## Point defects in crystals that contain cadmium and their calculated change in volume per atom, distance to the site's neighbours and density of states near the Fermi level

Calculated values of the change in volume per atom, distance to the site's neighbours and density of states near the Fermi level are reported for 8 point defects in crystals that contain cadmium. All calculations were performed with the unnamed plane-wave code at the PBEsol level.

```
crystal     crystal structure                      defect  change in volume (%)  mean distance to neighbours (Å)  DOS within 0.4 eV of the Fermi level (states/eV per atom)
RbCd4As3                 R-3m                     8.33% C                -2.250                            2.222                                                        0.1
CdO                 rock salt                    6.25% As                 4.321                            2.556                                                        0.2
Cd2SnSeS2                I4mm  Ga-doped, cell of 30 atoms                -1.620                            2.569                                                        0.1
CdSnSb2                   R3m  Ga-doped, cell of 28 atoms                -1.598                            2.712                                                        0.2
CdSe                rock salt  Mg-doped, cell of 54 atoms                -0.284                            2.774                                                        0.3
Cd4TeS3                  R-3m  Al-doped, cell of 32 atoms                -0.744                            2.529                                                        0.1
Cd3Pd              Cu3Au type  Co-doped, cell of 32 atoms                -0.677                            2.902                                                        0.4
Zn3CdAg3Sn               Pmm2  Ga-doped, cell of 32 atoms                -1.338                            3.093                                                        0.3
```

A broad positive correlation between density of states near the Fermi level and distance to the site's neighbours is observed, with a higher density of states near the Fermi level mostly going together with a larger distance to the site's neighbours. An exception is provided by CdO with 6.25% As and Ga-doped Cd2SnSeS2: CdO with 6.25% As has the higher density of states near the Fermi level (0.2 states/eV per atom against 0.1 states/eV per atom), yet its distance to the site's neighbours is smaller (2.556 Å against 2.569 Å). Among the crystals listed, Ga-doped Zn3CdAg3Sn exhibits the largest distance to the site's neighbours, at 3.093 Å, while RbCd4As3 with 8.33% C exhibits the smallest, at 2.222 Å.